What the table holds is the mean nearest-neighbour distance, refractive index and density of 6 crystals that contain selenium, and every value comes from an r2SCAN+D3(BJ) calculation run in the unnamed plane-wave code.

```json
[
  {"crystal": "Zn3BeSe4 (P-43m)", "mean nearest-neighbour distance (Å)": 2.32, "long-wavelength refractive index": 2.5, "density (g/cm³)": 5.2},
  {"crystal": "Zn4CdSe4S (Imm2)", "mean nearest-neighbour distance (Å)": 2.43, "long-wavelength refractive index": 2.5, "density (g/cm³)": 5.2},
  {"crystal": "WMoSe2S2 (Cm)", "mean nearest-neighbour distance (Å)": 2.44, "long-wavelength refractive index": 3.5, "density (g/cm³)": 7.3},
  {"crystal": "MgZnCd2Se4 (I-4)", "mean nearest-neighbour distance (Å)": 2.51, "long-wavelength refractive index": 2.4, "density (g/cm³)": 5.0},
  {"crystal": "WSe2 (P6_3/mmc)", "mean nearest-neighbour distance (Å)": 2.53, "long-wavelength refractive index": 3.4, "density (g/cm³)": 9.2},
  {"crystal": "BaYSe2F (P4/mmm)", "mean nearest-neighbour distance (Å)": 2.69, "long-wavelength refractive index": 2.2, "density (g/cm³)": 5.0}
]
```

As a rough rule in this table, a higher refractive index goes along with a higher density, with some exceptions. One exception is WMoSe2S2 against WSe2: WMoSe2S2 has the higher refractive index (3.5 against 3.4), yet its density is lower, 7.3 g/cm³ against 9.2 g/cm³. If we look down the refractive index column, WMoSe2S2 has the highest refractive index, 3.5, while BaYSe2F has the lowest refractive index, 2.2.